Table of mean nearest-neighbour distance and surface energy for films with (10-10) faces

The following table contains calculated values: the mean nearest-neighbour distance and surface energy of 7 films with (10-10) faces, obtained with SevenNet-l3i5 in SevenNet 0.13.0.

| crystal | crystal structure | film | mean nearest-neighbour distance (Å) | surface energy (J/m²) |
|---|---|---|---|---|
| MgGa3Ni4(10-10) | R-3m | 3.6 Å | 2.3938 | 1.2 |
| Al(10-10) | hcp | 7.4 Å | 2.8242 | 0.7 |
| Ti4Al2CN(10-10) | P-3m1 | 10.4 Å | 2.2403 | 2.0 |
| AlInCu2O4(10-10) | P-3m1 | 5.4 Å | 1.8852 | 0.5 |
| BaCa2F6(10-10) | P-3m1 | 3.5 Å | 2.2586 | 0.4 |
| ScHf5(10-10) | P-62m | 14.3 Å | 3.1200 | 1.5 |
| CsIBr2(10-10) | R-3m | 14.8 Å | 2.9853 | 0.0 |

The surface energy ranges from 0.0 J/m² for CsIBr2(10-10) to 2.0 J/m² for Ti4Al2CN(10-10). For this set, the mean nearest-neighbour distance and the surface energy appear to be unrelated. With mean nearest-neighbour distance values of 2.2403 Å and 2.2586 Å, Ti4Al2CN(10-10) and BaCa2F6(10-10) are close in this respect. Their surface energies, 2.0 J/m² and 0.4 J/m², are not.